## Table of electron affinity, ionisation energy, band gap and surface energy for films that contain arsenic

The table lists the electron affinity, ionisation energy, band gap and surface energy of 10 films that contain arsenic, which we calculate with PBE in GPAW.

| crystal | crystal structure | film | electron affinity (eV) | ionisation energy (eV) | band gap (eV) | surface energy (J/m²) |
|---|---|---|---|---|---|---|
| B3AsN2(100) | Imm2 | 8.6 Å | 4.19 | 5.720 | 1.53 | 0.12 |
| InAuAsCl(100) | Pmn2_1 | 4.1 Å | 4.59 | 5.663 | 1.07 | 0.02 |
| Al4GaAs2P3(100) | Imm2 | 4.0 Å | 3.50 | 5.659 | 2.16 | 0.66 |
| Ga3InAs4(010) | Cm | 4.1 Å | 3.64 | 5.455 | 1.81 | 0.37 |
| MgSiAs2(110) | I-42d | 8.4 Å | 4.28 | 5.150 | 0.87 | 0.61 |
| AlGa2As3(100) | I-4m2 | 8.1 Å | 3.98 | 5.109 | 1.13 | 0.61 |
| In3SbAsP(11-20) | P3m1 | 4.4 Å | 3.65 | 5.098 | 1.45 | 0.33 |
| In2SbAs(100) | Pmn2_1 | 9.1 Å | 4.01 | 4.742 | 0.74 | 0.38 |
| CdAs(001) | Pbca | 4.1 Å | 3.53 | 4.583 | 1.06 | 0.35 |
| Ga3Sb2As(010) | Imm2 | 19.3 Å | 4.36 | 4.556 | 0.20 | 0.45 |

As a tendency, the table pairs a higher ionisation energy with a larger band gap. The tendency does not hold for B3AsN2(100) and Al4GaAs2P3(100). Although B3AsN2(100) has the higher ionisation energy of the two, 5.720 eV against 5.659 eV, its band gap of 1.53 eV is smaller than the 2.16 eV of Al4GaAs2P3(100).